# Crystals of space group P-43m that contain tellurium: formation energy, lattice parameter a and isotopically pure lattice thermal conductivity at 300 K

The formation energy, lattice parameter a and isotopically pure lattice thermal conductivity at 300 K given here for 6 crystals of space group P-43m that contain tellurium are computed values. They come from PBEsol calculations carried out with the unnamed code.

| crystal | formation energy (eV/atom) | a (Å) | lattice thermal conductivity at 300 K, single isotopes (W/(m K)) |
|---|---|---|---|
| Cd4TeS3 | -0.5478 | 5.99 | 5.6 |
| Cd4Te3S | -0.4218 | 6.32 | 3.7 |
| Zn3CdTe4 | -0.3864 | 6.17 | 8.3 |
| ZnCd3Te4 | -0.3805 | 6.38 | 5.2 |
| Zn3HgTe4 | -0.3274 | 6.18 | 3.8 |
| ZnHg3Te4 | -0.2028 | 6.40 | 1.6 |

Crystals with a larger lattice parameter a tend to have a higher formation energy. The trend is not strict. The trend does not hold for Cd4Te3S and Zn3CdTe4. Cd4Te3S has a larger lattice parameter a than Zn3CdTe4 (6.32 Å and 6.17 Å). Its formation energy of -0.4218 eV/atom is still lower than the -0.3864 eV/atom of Zn3CdTe4.